Minimum optical phonon frequency, density, lattice parameter a and bulk modulus in a set of crystals with the half-Heusler structure

Here we look at 11 crystals with the half-Heusler structure. Their minimum optical phonon frequency, density, lattice parameter a and bulk modulus were calculated with PET-OMAD-S, using UPET, and are given in the table.

| crystal | min. optical phonon at Γ (cm⁻¹) | density (g/cm³) | a (Å) | bulk modulus (GPa) |
|---|---|---|---|---|
| LiGaC | 434.99 | 4.890 | 4.938 | 127.04 |
| MgCdGe | 134.04 | 5.350 | 6.382 | 54.35 |
| TiNiGe | 241.26 | 6.800 | 5.594 | 148.93 |
| LiHgP | 158.16 | 7.127 | 6.058 | 59.96 |
| TiNiSb | 210.06 | 7.494 | 5.871 | 126.64 |
| HfNiSi | 241.71 | 9.366 | 5.730 | 157.26 |
| HfNiGe | 193.30 | 10.587 | 5.793 | 146.22 |
| HfNiSn | 170.83 | 10.714 | 6.043 | 122.72 |
| HfAlAu | 162.18 | 11.096 | 6.222 | 136.04 |
| LuAuSn | 126.52 | 11.486 | 6.571 | 90.76 |
| HfPtSi | 181.15 | 12.103 | 6.041 | 155.49 |

Of all the crystals in the table, HfNiSi has the highest bulk modulus (157.26 GPa) and MgCdGe the lowest (54.35 GPa). Crystals with a higher minimum optical phonon frequency mostly also have a higher bulk modulus. LiGaC and HfPtSi depart from this pattern. The minimum optical phonon frequency is higher for LiGaC (434.99 cm⁻¹) than for HfPtSi (181.15 cm⁻¹), yet the bulk modulus of LiGaC, at 127.04 GPa, is lower than the 155.49 GPa found for HfPtSi. On average, the bulk modulus is 143.55 GPa for the 5 crystals that contain hafnium and 101.28 GPa for the rest. We can follow a single element down its group in HfNiSi 157.26 GPa, HfNiGe 146.22 GPa, HfNiSn 122.72 GPa. The bulk modulus decreases at each step.